# Calculated density and mean nearest-neighbour distance for crystals of space group I4/mmm

Listed are 14 crystals of space group I4/mmm with their density and mean nearest-neighbour distance, as calculated in CP2K with optB88-vdW. Unlike the other columns, the mean atomic mass followed directly from the formula.

| crystal | density (g/cm³) | mean nearest-neighbour distance (Å) | mean atomic mass (u) |
|---|---|---|---|
| Ca2ZnN2 | 3.6 | 2.0748 | 34.7 |
| Sr2TiO4 | 4.9 | 2.1240 | 41.0 |
| Sr2ZrO4 | 5.0 | 2.1844 | 47.2 |
| Sr2MoO4 | 5.5 | 2.1489 | 47.9 |
| Sr2HfO4 | 6.5 | 2.1676 | 59.7 |
| LuNi2Si2 | 7.9 | 2.4368 | 69.7 |
| Ti2Te2C | 5.2 | 2.3948 | 72.6 |
| SrZn2Ge2 | 5.6 | 2.7768 | 72.7 |
| WSi2 | 9.6 | 2.6094 | 80.0 |
| CaPt2P2 | 9.3 | 2.5323 | 98.4 |
| LaPd2Ge2 | 8.2 | 2.7242 | 99.4 |
| YAu2 | 12.7 | 3.0002 | 160.9 |
| Pt2Rh | 17.8 | 2.7633 | 164.4 |
| PdPt2 | 17.5 | 2.8068 | 165.5 |

Where the mean nearest-neighbour distance was larger, the mean atomic mass was mostly higher too. Against this tendency, SrZn2Ge2 had a larger mean nearest-neighbour distance than CaPt2P2 (2.7768 Å and 2.5323 Å) but a lower mean atomic mass (72.7 u and 98.4 u).